Crystals that contain tellurium: volume per atom and density

VASP 6.6.1 calculations at the PBE level gave the volume per atom and density of 11 crystals that contain tellurium shown in the table. The column of mean atomic mass is derived from the formula of each crystal rather than calculated.

| crystal | structure | volume per atom (Å³) | mean atomic mass (u) | density (g/cm³) |
|---|---|---|---|---|
| Rb3TaTe3 | Pm-3m | 53.5 | 117 | 3.634 |
| Mg3ZnTe4 | P1 | 33.5 | 81 | 4.017 |
| MgTe2 | P4/mmm | 30.7 | 93 | 5.043 |
| ZnTe3O | P4mm | 28.7 | 93 | 5.377 |
| GeSnTe3 | P4mm | 35.3 | 115 | 5.397 |
| Zn4Ag4SiSnTe6Se4 | P1 | 29.3 | 96 | 5.444 |
| Cd3Te2Se | P3m1 | 34.1 | 112 | 5.451 |
| Cd3Te2 | P4/mbm | 33.3 | 118 | 5.901 |
| AsTe2 | C2/m | 28.5 | 110 | 6.416 |
| Au2TeS3 | P6/mmm | 19.1 | 103 | 8.955 |
| RhTe | NiAs type | 20.3 | 115 | 9.428 |

With 53.5 Å³, Rb3TaTe3 has the largest volume per atom in the table, while Au2TeS3 has the smallest, 19.1 Å³. For most crystals in the table, a larger volume per atom corresponds to a lower density. This does not hold for Cd3Te2Se and MgTe2: Cd3Te2Se has the larger volume per atom of the two, 34.1 Å³ compared with 30.7 Å³, while its density of 5.451 g/cm³ is higher than the 5.043 g/cm³ of MgTe2. Cd3Te2Se takes up more volume per atom than MgTe2, yet it has the higher density. The explanation is the mean atomic mass, which is 112 u for Cd3Te2Se and only 93 u for MgTe2.